### The energy above the bulk, layer spacing, mean nearest-neighbour distance and density of states near the Fermi level of sheets that contain selenium

Below are 15 sheets that contain selenium with their energy above the bulk, layer spacing, mean nearest-neighbour distance and density of states near the Fermi level, each calculated with PBE+D3(BJ) using the unnamed plane-wave code.

```
crystal         form  energy above the bulk (J/m²)  layer spacing (Å)  mean nearest-neighbour distance (Å)  DOS within 0.2 eV of the Fermi level (states/eV per atom)
TaSn2SeS5   2 layers                          0.36               5.85                               2.4938                                                      0.202
TiSnSe3S    3 layers                          0.39               5.97                               2.5393                                                      0.224
NbSnSe2S2   2 layers                          0.41               5.83                               2.5266                                                      0.396
ZrHfTe2Se2  4 layers                          0.50               6.43                               2.7409                                                      0.197
Ta2PdSe3S3  2 layers                          0.55               5.91                               2.4455                                                      0.148
Ti4TeSe3S4  3 layers                          0.56               5.91                               2.4636                                                      0.273
TaSeS       3 layers                          0.56               6.19                               2.5026                                                      0.482
NbWSeS3     2 layers                          0.58               6.00                               2.4396                                                      0.496
ReWSe4      2 layers                          0.61               6.44                               2.5151                                                      0.398
ReMoSe4     3 layers                          0.61               6.40                               2.5113                                                      0.413
TaMoSe4     2 layers                          0.62               6.30                               2.5528                                                      0.588
TaWSe4      2 layers                          0.63               6.33                               2.5523                                                      0.550
NbW2Se3S3   2 layers                          0.64               6.12                               2.4539                                                      0.408
Pt2TeSe3    2 layers                          0.82               9.80                               2.5659                                                      0.265
Ni2TeSe     2 layers                          0.93               5.44                               2.3974                                                      1.075
```

Of all the crystals listed, Ni2TeSe has the highest density of states near the Fermi level (1.075 states/eV per atom) and Ta2PdSe3S3 the lowest (0.148 states/eV per atom). The density of states near the Fermi level and the energy above the bulk tend to move in the same direction here, so crystals with a higher density of states near the Fermi level generally have a higher energy above the bulk. One exception is TaSeS, with a density of states near the Fermi level of 0.482 states/eV per atom and an energy above the bulk of 0.56 J/m², compared with Pt2TeSe3, with a density of states near the Fermi level of 0.265 states/eV per atom and an energy above the bulk of 0.82 J/m². Its density of states near the Fermi level is higher, but its energy above the bulk is lower.